## Poisson's ratio, elastic constant C11, transverse speed of sound and elastic constant C44 for crystals that contain fluorine

12 crystals that contain fluorine are listed below with their Poisson's ratio, elastic constant C11, transverse speed of sound and elastic constant C44. All values were calculated with PET-MAD-S 1.6 in UPET.

| crystal | structure | Poisson's ratio | C11 (GPa) | transverse speed of sound (km/s) | C44 (GPa) |
|---|---|---|---|---|---|
| ZrNF | half-Heusler | 0.3729 | 433.33 | 3.17 | 25.8 |
| CsWN2F | P4/mmm | 0.1859 | 429.26 | 3.67 | 92.4 |
| TaSF2 | P4/mmm | 0.3284 | 254.82 | 2.83 | 27.3 |
| GaH2F | P4/mmm | 0.2292 | 157.51 | 3.83 | 29.2 |
| SrZnNF | P4/nmm | 0.3449 | 139.92 | 2.33 | 15.4 |
| Na2MgF4 | I4/mmm | 0.2622 | 132.55 | 3.53 | 27.3 |
| Ba3CdF8 | Pm-3m | 0.3546 | 107.79 | 2.03 | 16.9 |
| RbLuF4 | R-3m | 0.2986 | 100.22 | 2.20 | 30.1 |
| CaLiInF6 | P-31c | 0.3019 | 97.40 | 2.71 | 44.3 |
| CaMgBiF | P4/nmm | 0.2860 | 95.28 | 2.08 | 21.8 |
| CsRbZrF6 | P3m1 | 0.2906 | 46.50 | 1.78 | 14.3 |
| Cs2IF | P4/mbm | 0.2782 | 19.51 | 1.23 | 6.5 |

The highest elastic constant C11 belongs to ZrNF, at 433.33 GPa. The lowest elastic constant C11 belongs to Cs2IF, at 19.51 GPa. In most cases, the elastic constant C11 is higher where the transverse speed of sound is higher. GaH2F has a higher transverse speed of sound than ZrNF (3.83 km/s against 3.17 km/s). Its elastic constant C11 is nevertheless lower: 157.51 GPa against 433.33 GPa. Of the listed crystals, 3 contain nitrogen. Their mean elastic constant C11 is 334.17 GPa, against 112.40 GPa for the remainder.